### Films with (11-20) faces: electron affinity and ionisation energy

Calculations with PBE in CP2K give the electron affinity and ionisation energy of 17 films with (11-20) faces, collected in the table below. Structural relaxation was done beforehand, with PBEsol.

| crystal | crystal structure | film | electron affinity (eV) | ionisation energy (eV) |
|---|---|---|---|---|
| Ga2CO(11-20) | R3m | 8.2 Å | 4.90 | 5.0 |
| Si2GeC(11-20) | P3m1 | 6.8 Å | 4.41 | 4.5 |
| AlGaInP3(11-20) | P3m1 | 9.9 Å | 4.34 | 5.4 |
| Ge3C(11-20) | P3m1 | 7.2 Å | 4.30 | 4.4 |
| Al2PN(11-20) | R3m | 10.3 Å | 4.20 | 5.0 |
| InBAs2(11-20) | P3m1 | 3.8 Å | 4.13 | 5.0 |
| Al3AsN2(11-20) | P3m1 | 4.9 Å | 4.08 | 4.5 |
| Al2GaInSb4(11-20) | R3m | 8.8 Å | 4.00 | 4.7 |
| Ga2SbAs(11-20) | R3m | 8.3 Å | 3.92 | 4.7 |
| GaAlN2(11-20) | P3m1 | 4.7 Å | 3.79 | 5.4 |
| CdPbSeS(11-20) | R3m | 6.3 Å | 3.75 | 5.4 |
| GaInAsN(11-20) | P3m1 | 3.8 Å | 3.49 | 5.3 |
| SiGe3(11-20) | P3m1 | 9.9 Å, H-capped | 3.42 | 4.6 |
| AlN(11-20) | P6_3/mmc | 6.6 Å | 2.84 | 5.0 |
| K4HgP2(11-20) | R-3m | 8.4 Å | 2.42 | 2.8 |
| ScAlMgO4(11-20) | R3m | 8.1 Å | 1.88 | 5.6 |
| La2O3(11-20) | P-3m1 | 7.8 Å | 1.10 | 3.8 |

Ga2CO(11-20) tops the list for electron affinity with 4.90 eV, while La2O3(11-20) comes last with 1.10 eV. Whatever connection there may be between electron affinity and ionisation energy, it does not show up in these numbers.